## Calculated density of states near the Fermi level and mean nearest-neighbour distance of films with (0001) faces

The following table holds calculated values. It gives the density of states near the Fermi level and mean nearest-neighbour distance for 13 films with (0001) faces. The calculations used LDA in CP2K 2026.2.

```
crystal,crystal structure,film,DOS within 0.2 eV of the Fermi level (states/eV per atom),mean nearest-neighbour distance (Å)
Ag(0001),hcp,7.1 Å,0.3,2.83
In(0001),P6_3/mmc,8.1 Å,0.5,3.24
In3Sn2(0001),–,"14 Å, Sn at the surface",0.6,3.18
Al(0001),P6_3/mmc,7.1 Å,0.4,2.79
Zr(0001),hcp,10.2 Å,1.5,3.01
SnSb(0001),–,"7 Å, Sn at the surface",0.6,2.84
Al2In3(0001),–,"14 Å, Al at the surface",0.4,3.02
Cu2Sn3(0001),P6_3/mmc,6.3 Å,0.6,2.62
In3Bi2(0001),–,"14 Å, Bi at the surface",0.5,3.28
VSi2(0001),P6_222,6.3 Å,1.0,2.46
Y(0001),hcp,8.4 Å,2.1,3.39
Sc(0001),hcp,20.3 Å,2.2,3.09
Sb(0001),R-3m,14.7 Å,0.1,2.90
```

In this table, the density of states near the Fermi level and the mean nearest-neighbour distance show no clear relation. No crystal in the table has a mean nearest-neighbour distance above that of Y(0001), which is 3.39 Å. None has a mean nearest-neighbour distance below that of VSi2(0001), which is 2.46 Å.